The table lists density of states near the Fermi level, substitution energy and maximum atomic spin moment for 9 iron-doped crystals. All values were calculated at the PBEsol level with VASP 6.6.1.

```
crystal   crystal structure                      defect  DOS within 0.4 eV of the Fermi level (states/eV per atom)  substitution energy (eV)  max. spin moment of an atom (μB)
CoRh                WC type  Fe-doped, cell of 36 atoms                                                       1.27                    -0.069                              2.73
Cd3Pd            Cu3Au type  Fe-doped, cell of 32 atoms                                                       0.38                     1.932                              2.54
Sc3AlN                Pm-3m  Fe-doped, cell of 35 atoms                                                       0.55                     2.325                              2.42
MnCo2Sn             Heusler  Fe-doped, cell of 32 atoms                                                       0.52                     0.436                              3.13
ZrTi2CN2             I4/mmm  Fe-doped, cell of 30 atoms                                                       0.37                     3.907                              2.98
Al4SbP3                 R3m  Fe-doped, cell of 32 atoms                                                       0.17                     1.956                              3.03
Mg2VO4               spinel  Fe-doped, cell of 28 atoms                                                       0.36                     2.436                              3.89
CrCo2Si             Heusler  Fe-doped, cell of 32 atoms                                                       0.72                    -0.158                              2.77
NiSe              NiAs type  Fe-doped, cell of 32 atoms                                                       0.73                     0.358                              1.44
```

Of all entries, Fe-doped Mg2VO4 has the largest maximum atomic spin moment, 3.89 μB. Fe-doped NiSe has the smallest one, 1.44 μB. Crystals with a higher density of states near the Fermi level mostly have a smaller maximum atomic spin moment. An example against the trend: Fe-doped CoRh has a density of states near the Fermi level of 1.27 states/eV per atom, Fe-doped Sc3AlN one of 0.55 states/eV per atom. The maximum atomic spin moment of Fe-doped CoRh is 2.73 μB, which is larger than 2.42 μB for Fe-doped Sc3AlN.